### Table of minimum direct gap, ionisation energy, electron affinity and surface energy for films with (11-20) faces

The data cover 14 films with (11-20) faces. Their minimum direct gap, ionisation energy, electron affinity and surface energy were computed in VASP 6.6.1 at the PBEsol level.

| crystal | crystal structure | film | minimum direct gap (eV) | ionisation energy (eV) | electron affinity (eV) | surface energy (J/m²) |
|---|---|---|---|---|---|---|
| MgBeO2(11-20) | P3m1 | 10.5 Å | 3.5 | 5.26 | 1.774 | 0.623 |
| Zn3TeSeS(11-20) | P3m1 | 4.0 Å | 2.6 | 5.73 | 3.160 | 0.270 |
| HgPbS2(11-20) | R3m | 4.1 Å | 2.0 | 5.24 | 3.432 | 0.171 |
| ScAlTeC(11-20) | R3m | 7.6 Å | 0.9 | 4.19 | 3.529 | 0.731 |
| ScAlIn2As4(11-20) | P3m1 | 6.3 Å | 1.0 | 5.03 | 4.107 | 0.625 |
| Al2GaP2N(11-20) | P3m1 | 7.3 Å | 1.4 | 5.63 | 4.255 | 0.622 |
| Hg5Te3Se2(11-20) | R3m | 6.8 Å | 0.7 | 5.05 | 4.368 | 0.190 |
| In4AsP2N(11-20) | R3m | 8.1 Å | 0.8 | 5.22 | 4.450 | 0.471 |
| Hg2TeS(11-20) | P3m1 | 8.8 Å | 0.9 | 5.32 | 4.474 | 0.087 |
| HfTeO(11-20) | P3m1 | 8.8 Å | 1.2 | 5.55 | 4.476 | 0.483 |
| HgSe(11-20) | wurtzite | 6.5 Å | 1.1 | 5.53 | 4.487 | 0.180 |
| MgZn2CdO4(11-20) | P3m1 | 8.3 Å | 1.1 | 5.62 | 4.494 | 0.946 |
| AgBiS2(11-20) | R-3m | 6.2 Å | 0.7 | 5.20 | 4.495 | 0.395 |
| AlGaO3(11-20) | R-3 | 9.8 Å | 2.3 | 7.09 | 4.759 | 1.820 |

The largest value of the ionisation energy is 7.09 eV, for AlGaO3(11-20). The smallest is 4.19 eV, for ScAlTeC(11-20). The ionisation energy mostly rises with the minimum direct gap. Crystals with a larger minimum direct gap usually show a higher ionisation energy. MgBeO2(11-20) and Al2GaP2N(11-20) go against this tendency. MgBeO2(11-20) has the larger minimum direct gap of the two (3.5 eV against 1.4 eV). Yet its ionisation energy is lower (5.26 eV against 5.63 eV). Among the crystals, 4 contain oxygen. Their mean ionisation energy is 5.88 eV, against 5.21 eV for the rest.